### Volume per atom, elastic constant C44, Young's modulus and maximum zone-centre phonon frequency without LO shift for a set of crystals that contain niobium

This table contains volume per atom, elastic constant C44, Young's modulus and maximum zone-centre phonon frequency without LO shift of 11 crystals that contain niobium. The values come from PET-OMat-S calculations run in UPET.

| crystal | structure | volume per atom (Å³) | C44 (GPa) | Young's modulus (GPa) | max. phonon at Γ, no LO shift (cm⁻¹) |
|---|---|---|---|---|---|
| TiNb2CN2 | P-6m2 | 10.9 | 125.94 | 410.0 | 650 |
| TiNb3C2N2 | R3m | 11.0 | 141.65 | 365.7 | 664 |
| Nb2Cr2CN | P4mm | 11.6 | 109.52 | 345.6 | 602 |
| TaNbCo4 | F-43m | 12.6 | 129.84 | 290.8 | 357 |
| TaNbW2CN3 | P4mm | 10.7 | 38.79 | 280.4 | 636 |
| ZrTaNb2N4 | P4mm | 11.2 | 50.99 | 277.3 | 572 |
| Li2TaNbO6 | P4/m | 11.7 | 63.35 | 238.0 | 865 |
| Nb5Mn5Si6 | P31m | 14.5 | 75.74 | 211.3 | 414 |
| NbGa2Ru | I-4m2 | 15.5 | 27.92 | 86.1 | 234 |
| NbNiCu2 | F-43m | 13.2 | 76.21 | 74.1 | 233 |
| TaNbTe8 | P422 | 30.0 | 8.73 | 30.6 | 212 |

The elastic constant C44 ranges from 8.73 GPa for TaNbTe8 to 141.65 GPa for TiNb3C2N2. Young's modulus and elastic constant C44 tend to move together here. Crystals with a higher Young's modulus mostly show a higher elastic constant C44. TaNbW2CN3 and NbNiCu2 do not follow this tendency. TaNbW2CN3 has the higher Young's modulus (280.4 GPa against 74.1 GPa), but its elastic constant C44 is lower (38.79 GPa against 76.21 GPa). The mean elastic constant C44 is 103.97 GPa among the 4 crystals that contain carbon and 61.83 GPa among the rest.